**Band gaps of crystals of space group P4mm, calculated**

Calculated values of band gaps follow for 10 crystals of space group P4mm. Method: revTPSS. Program: VASP 6.6.1. The input structures had already been relaxed using LDA. The calculations do not give the mean atomic mass. The formula fixes it.

| crystal | band gap (eV) | mean atomic mass (u) |
|---|---|---|
| TaW3CN3 | 0.0 | 98.31 |
| TaNb3CN3 | 0.0 | 64.21 |
| TaNbW2CN3 | 0.0 | 86.95 |
| Cr2Au6BrClO8 | 0.0 | 84.95 |
| Cr2Ag6BrClO8 | 0.8 | 55.25 |
| ZrTiSn2O6 | 0.9 | 47.25 |
| ZrTiGe2O6 | 1.4 | 38.03 |
| ZrTiPb2O6 | 1.7 | 64.95 |
| Ba2ZrTiO6 | 2.0 | 50.97 |
| Sr2ZrTiO6 | 2.1 | 41.03 |

In most cases, a higher mean atomic mass goes with a smaller band gap. ZrTiPb2O6 and Cr2Ag6BrClO8 do not fit. With 64.95 u against 55.25 u, ZrTiPb2O6 has the higher mean atomic mass. Its band gap, 1.7 eV, is nonetheless larger than that of Cr2Ag6BrClO8, 0.8 eV. The same kind of exception occurs for Ba2ZrTiO6 and ZrTiGe2O6. Ba2ZrTiO6 has the higher mean atomic mass, 50.97 u compared with 38.03 u. Its band gap, however, is larger, 2.0 eV compared with 1.4 eV. Moving down the group in ZrTiGe2O6 1.4 eV, ZrTiSn2O6 0.9 eV, ZrTiPb2O6 1.7 eV, the band gap shows no steady trend. The mean atomic mass of TaNb3CN3 is 64.21 u, close to the 64.95 u of ZrTiPb2O6. The band gap is not close: 0.0 eV for TaNb3CN3, 1.7 eV for ZrTiPb2O6. Grouped by whether they contain zirconium: mean band gap is 1.6 eV for the 5 that do and 0.2 eV for those that do not.